**Computed net spin moment per atom and density of states near the Fermi level across crystals that contain iron**

This table contains 9 crystals that contain iron and their net spin moment per atom and density of states near the Fermi level, each calculated with revPBE in GPAW 26.7.0. Structural relaxation preceded these calculations and was carried out with PBE.

| crystal | net moment per atom (μB) | DOS within 0.2 eV of the Fermi level (states/eV per atom) |
|---|---|---|
| Fe3Pt (Cu3Au type) | 2.13 | 1.1 |
| MnFe3B4 (Pm) | 0.70 | 0.6 |
| ZrFePb2O6 (Fm-3m) | 0.20 | 0.4 |
| Fe6PtGe (P4/mmm) | 1.84 | 0.8 |
| Ba2TaFeO6 (P4/mmm) | 0.43 | 0.2 |
| FeCoB2 (Amm2) | 0.21 | 0.6 |
| Sr2HfFeO6 (Fm-3m) | 0.20 | 0.4 |
| Fe2CoSi (P4/mmm) | 1.26 | 0.8 |
| MnFeCo2 (Cmm2) | 1.93 | 1.3 |

The density of states near the Fermi level ranges from 0.2 states/eV per atom for Ba2TaFeO6 to 1.3 states/eV per atom for MnFeCo2. The density of states near the Fermi level is mostly higher where the net spin moment per atom is larger, though not in every case. The tendency does not hold for Ba2TaFeO6 and ZrFePb2O6. Although Ba2TaFeO6 has the larger net spin moment per atom, 0.43 μB compared with 0.20 μB, its density of states near the Fermi level of 0.2 states/eV per atom is lower than the 0.4 states/eV per atom of ZrFePb2O6. Crystals that contain oxygen, 3 in number, average a density of states near the Fermi level of 0.3 states/eV per atom. The rest average 0.9 states/eV per atom.